The values in the table are not measured but calculated: net spin moments per atom for 7 crystals that contain manganese, obtained with r2SCAN in VASP 6.6.1. The atomic positions and cell shapes come from an earlier relaxation with PBEsol. The mean atomic mass in the table is simply derived from the formula of each crystal.

| crystal | structure | mean atomic mass (u) | net moment per atom (μB) |
|---|---|---|---|
| MnFePt6 | P4/mmm | 160.16 | 1.2 |
| MnFe2Ni5Pd4 | Pmm2 | 73.81 | 1.3 |
| Na2Mn2BiAs | P4mm | 73.29 | 1.4 |
| Mn2Ga5 | P4/mbm | 65.50 | 0.7 |
| Mn5CdS | P4/mmm | 59.88 | 0.0 |
| ScMn2BiO6 | R3 | 45.98 | 0.8 |
| Li2MnF6 | P-3m1 | 20.31 | 0.3 |

Crystals with a higher mean atomic mass mostly have a larger net spin moment per atom as well. Not every pair follows this. Although MnFePt6 has a higher mean atomic mass than Na2Mn2BiAs (160.16 u against 73.29 u), its net spin moment per atom is smaller (1.2 μB against 1.4 μB). The largest net spin moment per atom in the table is that of Na2Mn2BiAs, at 1.4 μB. At the other end stands Mn5CdS, with 0.0 μB.